### Computed values: density of states near the Fermi level and volume per atom of crystals that contain copper

Below you will find 20 crystals that contain copper. Their density of states near the Fermi level and volume per atom were calculated with PBEsol, and VASP was the program used.

```
crystal,DOS within 0.2 eV of the Fermi level (states/eV per atom),volume per atom (Å³)
TmInCu2 (Heusler),2.474,17.4
Al2CuAu (P2_1/m),0.230,15.4
Al3Cu2Ag (P2/m),0.315,14.2
CuPt (Amm2),0.826,14.1
In2CuAu4Sn (Pmm2),0.337,19.3
LaScCuO4 (I4mm),0.175,11.9
AlCu3 (I4/mmm),0.316,12.0
Cu2Rh (P-3m1),0.822,12.3
TiCu7 (P-6m2),0.535,12.0
GaCuAgPt (Pmmm),0.396,14.3
Mn2FeCu4Pt (Pmm2),0.598,12.3
CaCu2P2 (I4/mmm),0.320,15.2
AlCu5AgSn (R3m),0.251,13.9
Co4Ni3Cu (P-4m2),1.115,10.5
CuHgSeS (P3m1),0.528,22.3
CdCu2SnO4 (Imm2),0.371,15.4
Cu2Sn (P4/nmm),0.317,15.4
TlCuO2 (P6_3/mmc),0.692,15.3
Al2CoCu (I4/mmm),0.477,12.0
Al6Cu3Pt (Pm),0.266,14.9
```

A quick scan shows that the volume per atom ranges from 10.5 Å³ for Co4Ni3Cu up to 22.3 Å³ for CuHgSeS. A first guess might be that density of states near the Fermi level and volume per atom go together, but in this table they show no clear relation. Even with almost the same density of states near the Fermi level, 0.535 states/eV per atom for TiCu7 and 0.528 states/eV per atom for CuHgSeS, these two crystals differ clearly in volume per atom, at 12.0 Å³ and 22.3 Å³.